**Band gaps of crystals of space group I-4m2: Calculated Values**

This table covers 13 crystals of space group I-4m2. Their band gaps come from PBE calculations run in VASP. The mean atomic mass comes from the chemical formula, not from the calculations.

```
crystal   band gap (eV)  mean atomic mass (u)
ZnCd2S3            1.24                 64.40
Cd3TeSe2           0.40                103.80
Al3Ga2P5           1.63                 37.53
Cd2HgS3            0.47                 86.93
B3C2               0.00                 11.29
Al2Ga3P5           1.57                 41.80
AlIn2Sb3           0.00                103.65
GaB2As3            0.50                 52.68
ZnCd2Se3           0.61                 87.85
B                  0.00                 10.81
ZnCd2Te3           0.66                112.17
Al2InN3            1.63                 35.13
SnCl               0.00                 77.08
```

Down the group, the band gap goes up and down: ZnCd2S3 1.24 eV, ZnCd2Se3 0.61 eV, ZnCd2Te3 0.66 eV. The mean atomic mass does not follow the band gap in any clear way here. Band gaps calculated with PBE are usually smaller than measured ones.